Shown below are 12 crystals of four elements with their Poisson's ratio, shear modulus and bulk modulus. All values were calculated with SevenNet-l3i5+D3(BJ) using SevenNet.

```
crystal,structure,Poisson's ratio,shear modulus (GPa),bulk modulus (GPa)
BiSbBr2O2,Imma,0.26,21.2,36.9
Ti2NiPtGe2,P-4m2,0.37,49.4,170.6
La2YScO6,R3,0.30,57.5,122.3
YInH6O6,P-6,0.43,8.2,59.8
In6Te2Se3S,Cm,0.30,11.3,23.8
MgZnH4O4,C2/m,0.23,38.8,59.6
CeCuGeH,P-3m1,0.32,43.0,107.7
In6Te3Se2S,Cm,0.29,10.7,21.4
KYI2F2,R3m,0.33,11.8,30.1
GaCu2BSe4,I-4,0.34,24.3,69.9
LaY3I4O4,I4mm,0.25,19.3,31.5
YTaBr3Cl5,P1,0.32,4.8,11.4
```

The shear modulus ranges from 4.8 GPa for YTaBr3Cl5 to 57.5 GPa for La2YScO6. The bulk modulus generally follows the shear modulus. A higher shear modulus usually comes with a higher bulk modulus, though not in every case. KYI2F2 and YInH6O6 go against this tendency. The shear modulus of KYI2F2 is higher (11.8 GPa against 8.2 GPa), while its bulk modulus is lower: 30.1 GPa against 59.8 GPa. On average, the shear modulus is 10.1 GPa for the 3 crystals that contain indium and 30.0 GPa for the rest.